**Crystals that contain strontium: band gaps**

The table lists the band gaps of 11 crystals that contain strontium, calculated with PBE in PySCF. The calculations were performed on structures relaxed beforehand with PBEsol. Of the quantities in the table, the mean atomic mass alone is fixed by the formula and is not a calculated result.

| crystal | structure | mean atomic mass (u) | band gap (eV) |
|---|---|---|---|
| BaSrTe2 | P4/mmm | 120.0 | 1.49 |
| SrAg | P4/mmm | 97.7 | 0.00 |
| Sr3PN | Pm-3m | 61.6 | 0.27 |
| Sr2HfSnO6 | P4/mbm | 56.8 | 2.92 |
| Sr2ZrHfO6 | P4/mbm | 54.1 | 3.94 |
| Sr4SO3 | Pm-3m | 53.8 | 2.82 |
| SrO | rock salt | 51.8 | 3.37 |
| Sr2HfTiO6 | Fm-3m | 49.8 | 2.52 |
| SrCaSn2O6 | Fm-3m | 46.1 | 1.34 |
| SrTi2SnO6 | P4/mmm | 39.8 | 0.95 |
| SrTiO3 | P4mm | 36.7 | 1.84 |

Mean atomic mass and band gap do not appear to be related in any clear way here. The mean band gap is 2.46 eV for the 8 crystals that contain oxygen and 0.59 eV for all other crystals in the table.